This table covers band gap, effective electron mass and effective hole mass for 11 crystals that contain tellurium. The numbers come from calculations. They were run in VASP with revTPSS. The geometries were not relaxed in this step. They had been relaxed with PBE before. The atomic mass values are not results of the calculations. They follow from the composition in the formula.

```
crystal            band gap (eV)  electron mass (mₑ)  hole mass (mₑ)  mean atomic mass (u)
Cs2Te3 (Cmc2_1)            0.632                0.44           1.135                   130
Cd6HgTe7 (R3m)             0.394                0.04           0.134                   126
Cs4Te5Se (Cm)              0.603                0.42           1.978                   125
Ba4TeSe3 (Pm-3m)           1.949                0.40           0.463                   114
Cs2TeSe2 (Cmc2_1)          0.938                0.50           1.713                   110
ZnCdTe2 (R3m)              0.830                0.08           0.185                   108
Cs4TeSe5 (Cm)              0.929                0.53           2.402                   105
Zn7Te5Se2 (R3m)            0.710                0.10           0.238                    90
Sr4TeSe3 (Pm-3m)           2.139                0.37           0.407                    89
Li2ZrTeO6 (R3)             3.044                0.77           2.576                    33
Li2GeTeO6 (R3)             1.929                0.51           2.014                    31
```

Among these crystals, Li2ZrTeO6 has the largest effective electron mass. Cd6HgTe7 has the smallest one. A larger effective electron mass mostly goes with a larger effective hole mass. The link is not strict. An exception is Cs2Te3 compared with Cs4Te5Se. Its effective electron mass is larger: 0.44 mₑ versus 0.42 mₑ. Its effective hole mass is smaller: 1.135 mₑ versus 1.978 mₑ.